### Computed volume per atom, band gap and density of crystals with the zinc-blende structure

Below are volume per atom, band gap and density of 10 crystals with the zinc-blende structure. They come from r2SCAN+D3(BJ)-ATM calculations run in the unnamed plane-wave code.

| crystal | volume per atom (Å³) | band gap (eV) | density (g/cm³) |
|---|---|---|---|
| CdSe | 28.485 | 1.067 | 5.579 |
| HgSe | 29.188 | 0.000 | 7.952 |
| GaP | 20.040 | 1.830 | 4.172 |
| HgTe | 35.002 | 0.000 | 7.785 |
| ZnSe | 22.459 | 1.920 | 5.336 |
| ZnS | 19.349 | 2.754 | 4.181 |
| BP | 11.566 | 1.399 | 2.999 |
| ZnTe | 28.165 | 1.861 | 5.689 |
| GaS | 24.400 | 0.000 | 3.463 |
| BN | 5.854 | 5.009 | 3.520 |

Sorting by the density roughly sorts the crystals by the volume per atom as well, in the same direction. The tendency does not hold for ZnS and GaS. ZnS has a higher density (4.181 g/cm³ vs. 3.463 g/cm³). Its volume per atom is nonetheless smaller (19.349 Å³ vs. 24.400 Å³). The density follows from mean atomic mass over volume per atom. For mass in u and volume in Å³, the factor 1.6605 converts the result to g/cm³.